The table collects G0W0@r2SCAN results from VASP 6.6.1 for the band gaps of 14 crystals of four elements. All crystal structures are relaxed beforehand with HSE06. Unlike the other columns, the mean atomic mass comes directly from the formula rather than from the calculations.

| crystal | band gap (eV) | mean atomic mass (u) |
|---|---|---|
| Ti4Ni3PtGe4 (P-43m) | 0.80 | 71.1 |
| Cu2ZnSnS4 (I-4) | 0.85 | 54.9 |
| GaInAsP (Ima2) | 1.09 | 72.6 |
| Al3Ga5P4N4 (P1) | 1.41 | 38.1 |
| Sc3AlGa4As8 (Pm) | 1.53 | 65.0 |
| B8SbAsP6 (Amm2) | 1.80 | 29.3 |
| BaTiAl2O6 (R32) | 3.32 | 33.5 |
| SrCaTi2O6 (I-42m) | 3.77 | 31.9 |
| Li8SnPbO8 (Amm2) | 4.14 | 28.3 |
| BaZrAl2O6 (R32) | 4.92 | 37.9 |
| BaHfAl2O6 (R32) | 5.08 | 46.6 |
| La2ScInO6 (P2_1/c) | 5.45 | 53.4 |
| Li8SiSnO8 (Amm2) | 6.42 | 18.4 |
| ScGaB2O6 (R-3) | 7.49 | 23.2 |

The data show a broad trend in which the mean atomic mass is lower where the band gap is larger. La2ScInO6 departs from this trend: its band gap is larger than that of B8SbAsP6 (5.45 eV against 1.80 eV), yet its mean atomic mass is higher (53.4 u against 29.3 u). The band gap ranges from 0.80 eV for Ti4Ni3PtGe4 to 7.49 eV for ScGaB2O6.